# The minimum direct gaps of crystals of three elements as calculated

For 10 crystals of three elements, the following table gives the minimum direct gaps. These values come from calculations with HSE03, carried out in VASP. It should be kept in mind that the geometries come from a prior relaxation with PBEsol. The column for mean atomic mass stands apart from the rest, because it is determined by the formula rather than obtained from the calculations.

```
crystal	mean atomic mass (u)	minimum direct gap (eV)
Cd2AsI (R3m)	106.66	0.356
WMoSi4 (P2)	65.36	0.900
AlIn2N3 (P3m1)	49.77	1.168
Al3Sb2P (Imm2)	59.24	1.358
TiPdSi (half-Heusler)	60.79	1.931
KLi2Sb (Heusler)	43.68	2.253
ZrSiO4 (Cmmm)	30.55	2.799
LaScO3 (P-6m2)	46.37	3.108
TiSnO4 (P-3m1)	38.43	3.862
LaYO3 (P3m1)	55.16	5.746
```

The two ends of the table in minimum direct gap are LaYO3, with 5.746 eV, and Cd2AsI, with 0.356 eV, the former having the largest minimum direct gap and the latter the smallest minimum direct gap. A general trend links the two properties, in that a higher mean atomic mass usually comes with a smaller minimum direct gap. Compare LaYO3 with KLi2Sb: LaYO3 has the higher mean atomic mass, 55.16 u against 43.68 u, while its minimum direct gap of 5.746 eV is larger than the 2.253 eV of KLi2Sb. Another case runs against the tendency too. The mean atomic mass of TiPdSi is higher than that of AlIn2N3, 60.79 u as against 49.77 u, but TiPdSi shows a larger minimum direct gap, 1.931 eV as opposed to 1.168 eV.